Table of net spin moment per atom, formation energy and volume per atom for crystals that contain oxygen

Using VASP and PBE+U, we calculated the net spin moment per atom, formation energy and volume per atom for 13 crystals that contain oxygen, and the table shows the results. One property here is not a result of the calculations at all: the mean atomic mass follows from the formula alone.

| crystal | structure | mean atomic mass (u) | net moment per atom (μB) | formation energy (eV/atom) | volume per atom (Å³) |
|---|---|---|---|---|---|
| CrTlO2F2 | P2_1/m | 54 | 0.000 | −1.99 | 16.6 |
| Sr2Al3FeO8 | P2_1 | 31 | 0.357 | −3.12 | 14.6 |
| SrMn4InO7 | Cmc2_1 | 41 | 0.037 | −2.07 | 14.5 |
| CaFeBO4 | Ccc2 | 24 | 0.000 | −2.67 | 14.1 |
| NaCrPO4 | R-3 | 24 | 0.571 | −2.38 | 13.6 |
| MnTeO3 | Pnma | 46 | 0.000 | −1.74 | 13.5 |
| SrTa2Cr2O9 | Aea2 | 50 | 0.429 | −2.94 | 13.4 |
| SrNbNi4O8 | P4/m | 39 | 0.375 | −1.42 | 12.0 |
| Y2Mn2O7 | Fd-3m | 36 | 0.545 | −2.90 | 11.4 |
| MgCr4CoO8 | F-43m | 30 | 0.643 | −2.38 | 10.9 |
| LiVSi2O6 | C2/c | 21 | 0.000 | −2.98 | 10.8 |
| V3Fe4AgO12 | C2/m | 34 | 0.100 | −1.74 | 10.7 |
| Li3Fe2CoO6 | C2/m | 24 | 0.000 | −1.89 | 9.0 |

In this table, formation energy and net spin moment per atom show no clear connection. Although the formation energy of SrTa2Cr2O9 (−2.94 eV/atom) is close to that of LiVSi2O6 (−2.98 eV/atom), the two differ clearly in net spin moment per atom: 0.429 μB for SrTa2Cr2O9, 0.000 μB for LiVSi2O6.